### The Fermi velocity and density of states near the Fermi level of crystals that contain phosphorus from calculation

We calculated the Fermi velocity and density of states near the Fermi level of 12 crystals that contain phosphorus with WC, using FLEUR MaX-R8.1, and collected the results in the table below. Structural relaxation had been performed beforehand with r2SCAN.

```json
[
  {"crystal": "TaP (rock salt)", "mean Fermi velocity (×10⁵ m/s)": 7.11, "DOS within 0.2 eV of the Fermi level (states/eV per atom)": 0.70},
  {"crystal": "In2SbP (P4/mmm)", "mean Fermi velocity (×10⁵ m/s)": 7.40, "DOS within 0.2 eV of the Fermi level (states/eV per atom)": 0.59},
  {"crystal": "ZrP2 (P6/mmm)", "mean Fermi velocity (×10⁵ m/s)": 7.17, "DOS within 0.2 eV of the Fermi level (states/eV per atom)": 0.59},
  {"crystal": "Ga2SbP (P4/mmm)", "mean Fermi velocity (×10⁵ m/s)": 8.12, "DOS within 0.2 eV of the Fermi level (states/eV per atom)": 0.54},
  {"crystal": "MgCuPI (Pmm2)", "mean Fermi velocity (×10⁵ m/s)": 3.22, "DOS within 0.2 eV of the Fermi level (states/eV per atom)": 0.50},
  {"crystal": "Al2SbP (P4/mmm)", "mean Fermi velocity (×10⁵ m/s)": 6.07, "DOS within 0.2 eV of the Fermi level (states/eV per atom)": 0.49},
  {"crystal": "MoP (NiAs type)", "mean Fermi velocity (×10⁵ m/s)": 5.91, "DOS within 0.2 eV of the Fermi level (states/eV per atom)": 0.43},
  {"crystal": "MoP (WC type)", "mean Fermi velocity (×10⁵ m/s)": 6.01, "DOS within 0.2 eV of the Fermi level (states/eV per atom)": 0.41},
  {"crystal": "SnP (rock salt)", "mean Fermi velocity (×10⁵ m/s)": 13.39, "DOS within 0.2 eV of the Fermi level (states/eV per atom)": 0.34},
  {"crystal": "BP (WC type)", "mean Fermi velocity (×10⁵ m/s)": 14.30, "DOS within 0.2 eV of the Fermi level (states/eV per atom)": 0.30},
  {"crystal": "TaP (WC type)", "mean Fermi velocity (×10⁵ m/s)": 4.14, "DOS within 0.2 eV of the Fermi level (states/eV per atom)": 0.16},
  {"crystal": "Zn2PBr (P-6m2)", "mean Fermi velocity (×10⁵ m/s)": 3.42, "DOS within 0.2 eV of the Fermi level (states/eV per atom)": 0.15}
]
```

Of the crystals listed, TaP (rock salt) had the highest density of states near the Fermi level (0.70 states/eV per atom) and Zn2PBr the lowest (0.15 states/eV per atom). No clear relation between the density of states near the Fermi level and the Fermi velocity was found in this table.